For 10 crystals of space group P-3m1 I computed the elastic constant C13 and volume per atom with PET-OMat-S in UPET 0.3.1. The table gives the results. Calculations of this kind leave open whether all of these crystals can be made. Some have only been proposed on paper.

```
crystal    C13 (GPa)  volume per atom (Å³)
TiVCrN3          184                 9.032
ZrTi2WN4         194                10.596
Co3Cu             87                11.055
Ti4Ta2CN          89                14.195
Zn2SnS3           47                19.195
CuAgSb2           45                22.163
YbAl2Sb2          33                25.377
Mg2CdBi2          29                29.669
Cs2BaHfS4         11                31.165
Cs3As2I9           3                46.132
```

At the top of the range in volume per atom is Cs3As2I9 with 46.132 Å³, at the bottom TiVCrN3 with 9.032 Å³. The volume per atom and the elastic constant C13 tend to run against each other: a larger volume per atom mostly comes with a lower elastic constant C13. An exception to this tendency: ZrTi2WN4 has a volume per atom of 10.596 Å³, above the 9.032 Å³ of TiVCrN3, but its elastic constant C13 (194 GPa) is higher than that of TiVCrN3 (184 GPa). Averaged over the 3 crystals that contain nitrogen, the volume per atom is 11.274 Å³, against 26.394 Å³ for the rest.